**Table of effective hole mass, density and effective electron mass for crystals that contain mercury**

Calculations with PBEsol in Quantum ESPRESSO 7.5 supply the effective hole mass, density and effective electron mass of the 6 crystals that contain mercury shown below.

```
crystal     structure  hole mass (mₑ)  density (g/cm³)  electron mass (mₑ)
K4HgAs2          R-3m           1.912              3.3               0.253
Zn6BeHgS8        P3m1           0.745              4.6               0.207
Zn6CdHgS8        P3m1           0.445              4.9               0.155
Zn2CdHgS4        P3m1           0.445              5.4               0.102
ZnCd2HgS4       P-4m2           0.215              5.5               0.086
Mg3ZnHg2O6         C2           0.331              6.5               0.124
```

The effective hole mass generally decreases as the density increases. Where the density is higher, the effective hole mass is for the most part smaller. Compare Mg3ZnHg2O6 and ZnCd2HgS4: the density is higher for Mg3ZnHg2O6 (6.5 g/cm³ against 5.5 g/cm³), whereas the effective hole mass of Mg3ZnHg2O6 is larger (0.331 mₑ against 0.215 mₑ). This does not follow the tendency. The highest density in the table belongs to Mg3ZnHg2O6 (6.5 g/cm³). The lowest is that of K4HgAs2 (3.3 g/cm³).